**Band gaps of crystals of space group R3m that contain selenium**

The table lists the band gaps of 11 crystals of space group R3m that contain selenium, calculated with r2SCAN in GPAW 26.7.0. Before these calculations, the structures had been relaxed with PBE. The mean atomic mass given in the table derives from the formula alone. It cannot be inferred from these calculations that all of the crystals are obtainable in practice, and some have so far been proposed only theoretically.

```
crystal     mean atomic mass (u)  band gap (eV)
AgPb4Se4S4                106.21          0.000
SnPbTeSe                  133.12          0.402
CdSnTeSe                  109.42          0.000
MgHgTeSe                  107.87          0.330
Cd2SeS                     83.96          1.045
ZnCdSe2                    83.93          1.089
HgPbTeSe                  153.59          0.000
MgZnSe2                    61.91          2.114
ZnHgTeSe                  118.14          0.000
CdHgTeSe                  129.89          0.000
Zn2SeS                     60.45          1.886
```

The mean band gap is 0.122 eV for the 6 crystals that contain tellurium and 1.227 eV for the rest. The table shows a tendency for the band gap and the mean atomic mass to vary in opposite directions. SnPbTeSe departs from this tendency: its band gap is larger than that of AgPb4Se4S4 (0.402 eV against 0.000 eV), yet its mean atomic mass is higher (133.12 u against 106.21 u).